# Computed maximum gap near the Fermi level and maximum atomic spin moment for point defects in crystals that contain yttrium

With LDA in CP2K 2026.2, the maximum gap near the Fermi level and maximum atomic spin moment were calculated for 10 point defects in crystals that contain yttrium, and the table collects the results. The crystal structures had been relaxed beforehand with PBEsol.

| crystal | crystal structure | defect | max. gap near the Fermi level (eV) | max. spin moment of an atom (μB) |
|---|---|---|---|---|
| YAl3N4 | Cm | 6.25% C | 1.8 | 0.63 |
| La3YO6 | P3m1 | As-doped, cell of 30 atoms | 2.2 | 0.60 |
| YAsO4 | I4_1/amd | As interstitial, cell of 37 atoms | 1.0 | 0.48 |
| Y2Si2O7 | C2/m | 16.7% Al | 4.6 | 0.40 |
| YAl2N3 | Cmc2_1 | 25% Zn | 2.0 | 0.26 |
| Y2O3 | P6/mmm | Y vacancy, cell of 29 atoms | 2.4 | 0.22 |
| Y3ScO6 | P3m1 | Cl-doped, cell of 30 atoms | 3.4 | 0.20 |
| LaYAl2O6 | R32 | Hg-doped, cell of 40 atoms | 3.7 | 0.16 |
| Y3AlO6 | R3 | Zn-doped, cell of 40 atoms | 4.2 | 0.14 |
| YScSi2O7 | C2 | Si vacancy, cell of 32 atoms | 3.7 | 0.00 |

As a tendency, crystals whose maximum gap near the Fermi level is larger have a smaller maximum atomic spin moment. An exception is Y2Si2O7 with 16.7% Al: its maximum gap near the Fermi level is larger than that of Cl-doped Y3ScO6 (4.6 eV against 3.4 eV), yet its maximum atomic spin moment is larger (0.40 μB against 0.20 μB). No crystal in the table exceeds the maximum gap near the Fermi level of Y2Si2O7 with 16.7% Al (4.6 eV), and none falls below that of the As interstitial in YAsO4 (1.0 eV).